Crystals of two elements: minimum direct gap and refractive index

In this exercise we look at 11 crystals of two elements. Their minimum direct gap and refractive index were calculated with LDA, using Quantum ESPRESSO, and are listed in the table. Structures were not relaxed with the method used here but earlier, with PBE.

```
crystal             minimum direct gap (eV)  long-wavelength refractive index
AlAs (zinc blende)                     1.55                              3.13
SiO2 (P3_121)                          5.77                              1.57
La2O3 (P-3m1)                          3.84                              2.19
LiBr (wurtzite)                        4.54                              1.68
AgCl (rock salt)                       2.65                              2.32
B6P (R-3m)                             2.45                              2.74
B6Sb (R-3m)                            2.31                              2.90
LiI (wurtzite)                         4.06                              1.79
HfO2 (P4_2/mnm)                        3.80                              2.16
SiO2 (rutile)                          5.05                              1.86
TiO2 (P4_2/mnm)                        1.77                              2.84
```

SiO2 (P3_121) has the largest minimum direct gap in the table, 5.77 eV, and AlAs the smallest, 1.55 eV. In most cases, a crystal with a higher refractive index has a smaller minimum direct gap. Against this tendency, La2O3 has a higher refractive index than HfO2 (2.19 against 2.16) and still a larger minimum direct gap (3.84 eV against 3.80 eV).